Using UPET 0.3.1 at the PET-OMat-S level, we calculated the density and volume per atom of 9 crystals of space group P6_3/mmc. The values are listed below. No calculation was needed for the mean atomic mass, which is obtained from the formula.

| crystal | density (g/cm³) | mean atomic mass (u) | volume per atom (Å³) |
|---|---|---|---|
| TaZn2 | 11.5 | 104 | 15.0 |
| CaZn2 | 4.6 | 57 | 20.4 |
| Li3N | 1.7 | 9 | 8.6 |
| LaCuSi | 6.0 | 77 | 21.4 |
| Mg4Ga2O7 | 3.8 | 27 | 11.6 |
| Ru2B3 | 8.2 | 47 | 9.5 |
| SrAuAs | 7.8 | 120 | 25.5 |
| Ta2V3Si | 10.2 | 90 | 14.8 |
| LiO | 2.3 | 11 | 8.3 |

On the whole, the volume per atom is larger where the mean atomic mass is higher. TaZn2 and LaCuSi go against this tendency. The mean atomic mass is higher for TaZn2 (104 u) than for LaCuSi (77 u), whereas the volume per atom of TaZn2, 15.0 Å³, is smaller than that of LaCuSi, 21.4 Å³. The largest volume per atom here is that of SrAuAs, 25.5 Å³, and the smallest is found for LiO, 8.3 Å³.